The density and band gap of crystals that contain cadmium

We look at 10 crystals that contain cadmium in this table. The columns hold the density and band gap. Every value was calculated with the unnamed code using r2SCAN.

\begin{tabular}{lrr}
\hline
crystal & density (g/cm³) & band gap (eV) \\
\hline
Li4Cd2GeSnS8 (Pm) & 3.293 & 2.61 \\
Mg2Cd3Te5 (I-4m2) & 4.906 & 1.81 \\
Mg2ZnCdO4 (C2/m) & 5.734 & 1.42 \\
Sr3CdO4 (Pm-3m) & 5.652 & 1.15 \\
Cd5HgTe4Se2 (P3m1) & 5.981 & 0.41 \\
MgCd (CsCl type) & 5.428 & 0.00 \\
Cd4CuPt (P4/mmm) & 9.393 & 0.00 \\
Ti3Cd2Ni3Si (Amm2) & 7.191 & 0.00 \\
Cd2Bi (P6/mmm) & 9.104 & 0.00 \\
Th2LaCd3Ir3 (Amm2) & 12.366 & 0.00 \\
\hline
\end{tabular}

Now compare band gap and density. Crystals with a larger band gap mostly have a lower density. This is a tendency, not a strict rule. Here is a case that breaks the rule. Cd5HgTe4Se2 has a band gap of 0.41 eV, MgCd one of 0.00 eV. So the band gap is larger for Cd5HgTe4Se2. Its density is 5.981 g/cm³, though, and that is higher than 5.428 g/cm³ for MgCd.

Calculations of this kind do not tell us whether all of these crystals can be made. Some exist only on paper.